Computed distance to the site's neighbours and change in volume per atom, point defects in crystals that contain hafnium

The table lists the distance to the site's neighbours and change in volume per atom of 12 point defects in crystals that contain hafnium, calculated with MACE-MPA-0 in MACE.

| crystal | crystal structure | defect | mean distance to neighbours (Å) | change in volume (%) |
|---|---|---|---|---|
| MgHfSi2O7 | C2 | Ga-doped, cell of 33 atoms | 1.862 | 1.58 |
| HfSi2SnO8 | I-4m2 | 12.5% In | 1.991 | 2.87 |
| HfSiGe2O8 | Pmmm | Ga-doped, cell of 36 atoms | 2.012 | 0.82 |
| SrHfO3 | cubic perovskite | Bi-doped, cell of 40 atoms | 2.145 | 1.76 |
| Hf8C5 | R-3m | 12.5% Ta | 2.167 | -1.71 |
| Sr3Hf2TaO9 | P4/mmm | Cl-doped, cell of 30 atoms | 2.433 | 3.85 |
| HfMnBe24 | C2/m | Zn-doped, cell of 26 atoms | 2.449 | 2.76 |
| Hf4N3 | I4/mmm | 16.7% P | 2.450 | 6.80 |
| HfCo2Sn | Heusler | Fe-doped, cell of 32 atoms | 2.679 | -0.11 |
| Hf2S | P6_3/mmc | I-doped, cell of 24 atoms | 2.833 | 2.48 |
| HfTaSi | Fmmm | 8.33% Nb | 3.100 | 0.10 |
| Hf2Pd | I4/mmm | 25% Zr | 3.160 | 0.77 |

For these crystals, the change in volume per atom is not a useful indicator of the distance to the site's neighbours. For the 5 crystals that contain oxygen, the mean distance to the site's neighbours is 2.089 Å, compared with 2.691 Å for the others.